# Mean nearest-neighbour distance and surface energy of films that contain molybdenum

The table lists the mean nearest-neighbour distance and surface energy of 16 films that contain molybdenum, all calculated with PET-MAD-S 1.6 in UPET.

| crystal | crystal structure | film | mean nearest-neighbour distance (Å) | surface energy (J/m²) |
|---|---|---|---|---|
| Ti4MoN5(100) | C2/m | 8.6 Å | 2.0034 | 2.9 |
| Ta2MoSi6(001) | C222 | 13.1 Å | 2.5541 | 2.3 |
| Mo2AsP(010) | Pmc2_1 | 12.8 Å | 2.4209 | 2.4 |
| WMo3(010) | Cmmm | 4.5 Å | 2.5712 | 3.0 |
| TiMoN(100) | I-4m2 | 8.5 Å | 2.0608 | 2.2 |
| W3MoSi8(010) | Immm | 3.9 Å | 2.4998 | 2.1 |
| TaWMo(010) | Cmmm | 6.8 Å | 2.7308 | 3.3 |
| NbMoN2(11-20) | P-6m2 | 5.9 Å | 2.0708 | 1.9 |
| ZrHf2MoPb2(001) | Immm | 22.7 Å | 2.9568 | 0.7 |
| TiRuMo2N2(100) | Imm2 | 8.3 Å | 2.0699 | 1.9 |
| NbMoSi4(100) | Cmmm | 4.6 Å | 2.5206 | 2.0 |
| WMoSi4(100) | C2/m | 4.0 Å | 2.4893 | 2.3 |
| MoP2(010) | Cmc2_1 | 16.8 Å | 2.2688 | 1.4 |
| HfMoAs4(010) | Cm | 6.7 Å | 2.5424 | 1.5 |
| PtMo(100) | Pmma | 6.8 Å | 2.6805 | 2.6 |
| W2MoN3(010) | Cm | 7.2 Å | 2.1101 | 2.1 |

Sorting the crystals by surface energy leaves their mean nearest-neighbour distance without any recognisable pattern. The largest mean nearest-neighbour distance belongs to ZrHf2MoPb2(001) (2.9568 Å) and the smallest to Ti4MoN5(100) (2.0034 Å).